**Computed longitudinal speed of sound and lattice parameter a for crystals with the rock-salt structure that contain carbon**

Using UPET 0.3.1 and PET-OMAD-S, we obtained the longitudinal speed of sound and lattice parameter a of 10 crystals with the rock-salt structure that contain carbon, listed in the table that follows.

| crystal | longitudinal speed of sound (km/s) | a (Å) |
|---|---|---|
| SiC | 12.5 | 4.0367 |
| VC | 9.3 | 4.1165 |
| TiC | 9.8 | 4.2932 |
| GeC | 7.3 | 4.3390 |
| TaC | 5.9 | 4.4401 |
| NbC | 7.5 | 4.4520 |
| HfC | 5.8 | 4.6103 |
| ZrC | 7.9 | 4.6685 |
| SnC | 6.1 | 4.7421 |
| InC | 5.8 | 4.7745 |

For TiC 9.8 km/s, ZrC 7.9 km/s, HfC 5.8 km/s, which differ only in one element taken further down the same group, each step brings a decrease in the longitudinal speed of sound. Crystals with a higher longitudinal speed of sound tend to have a smaller lattice parameter a, though not necessarily without exceptions. Compare ZrC and TaC. ZrC has the higher longitudinal speed of sound, 7.9 km/s against 5.9 km/s, yet the lattice parameter a of ZrC, at 4.6685 Å, is larger than the 4.4401 Å of TaC.